Density of states near the Fermi level, volume per atom, Fermi velocity and density of crystals of two elements

The table lists the density of states near the Fermi level, volume per atom, Fermi velocity and density of 7 crystals of two elements, calculated with rev-vdW-DF2 in CP2K.

| crystal | structure | DOS within 0.2 eV of the Fermi level (states/eV per atom) | volume per atom (Å³) | mean Fermi velocity (×10⁵ m/s) | density (g/cm³) |
|---|---|---|---|---|---|
| GePb | wurtzite | 0.18 | 33.4 | 4.095 | 7.0 |
| YCd3 | Fm-3m | 0.34 | 22.9 | 8.034 | 7.7 |
| TaAs2 | I4/mmm | 0.47 | 17.0 | 8.683 | 10.8 |
| WC | zinc blende | 0.50 | 12.8 | 4.554 | 12.7 |
| IrTe2 | CdI2 type | 0.66 | 25.7 | 5.024 | 9.6 |
| Nb2Si | antifluorite | 0.75 | 18.4 | 5.189 | 6.4 |
| TiW2 | Fmmm | 1.00 | 15.9 | 4.535 | 14.4 |

Of the crystals in the table, GePb has the largest volume per atom at 33.4 Å³, and WC has the smallest, at 12.8 Å³. The volume per atom and the density broadly move in opposite directions: where the volume per atom is larger, the density is mostly lower. The trend does not hold everywhere. Compared with Nb2Si, IrTe2 has a larger volume per atom (25.7 Å³ against 18.4 Å³), but its density is higher (9.6 g/cm³ against 6.4 g/cm³). The atoms of IrTe2 have a mean mass of 149.14 u, while those of Nb2Si average 71.30 u. Because density is the mean atomic mass divided by the volume per atom, this makes IrTe2 the denser of the two, even though its volume per atom is larger.